## Table of elastic constant C12, elastic constant C13 and longitudinal speed of sound for crystals that contain indium

For 7 crystals that contain indium, the elastic constant C12, elastic constant C13 and longitudinal speed of sound were calculated with PET-OMat-S in UPET and collected in the table below. The column of mean atomic mass was derived from the chemical formula alone and was not calculated.

```json
[
  {"crystal": "In4Au3Sn2", "structure": "P3m1", "C12 (GPa)": 32.61, "mean atomic mass (u)": 143.1, "C13 (GPa)": 31.8, "longitudinal speed of sound (km/s)": 2.6},
  {"crystal": "NaGdInHg", "structure": "P4/nmm", "C12 (GPa)": 15.87, "mean atomic mass (u)": 123.9, "C13 (GPa)": 31.4, "longitudinal speed of sound (km/s)": 2.8},
  {"crystal": "InHgPSe", "structure": "R3m", "C12 (GPa)": 28.61, "mean atomic mass (u)": 106.3, "C13 (GPa)": 30.9, "longitudinal speed of sound (km/s)": 3.5},
  {"crystal": "GaInP2", "structure": "P-4m2", "C12 (GPa)": 27.54, "mean atomic mass (u)": 61.6, "C13 (GPa)": 49.5, "longitudinal speed of sound (km/s)": 5.2},
  {"crystal": "ZrTiInC", "structure": "P-6m2", "C12 (GPa)": 64.66, "mean atomic mass (u)": 66.5, "C13 (GPa)": 50.8, "longitudinal speed of sound (km/s)": 5.7},
  {"crystal": "VInC2", "structure": "R3m", "C12 (GPa)": 118.80, "mean atomic mass (u)": 47.4, "C13 (GPa)": 82.8, "longitudinal speed of sound (km/s)": 5.8},
  {"crystal": "Y2In3N5", "structure": "I4/mmm", "C12 (GPa)": 51.14, "mean atomic mass (u)": 59.2, "C13 (GPa)": 107.6, "longitudinal speed of sound (km/s)": 6.3}
]
```

Of all entries, Y2In3N5 had the highest longitudinal speed of sound, at 6.3 km/s, and In4Au3Sn2 the lowest, at 2.6 km/s. In most pairs of crystals, the one with the higher mean atomic mass had the lower longitudinal speed of sound. Not every pair followed it. ZrTiInC had a higher mean atomic mass than GaInP2 (66.5 u against 61.6 u), but a longitudinal speed of sound of 5.7 km/s, which was higher than the 5.2 km/s of GaInP2.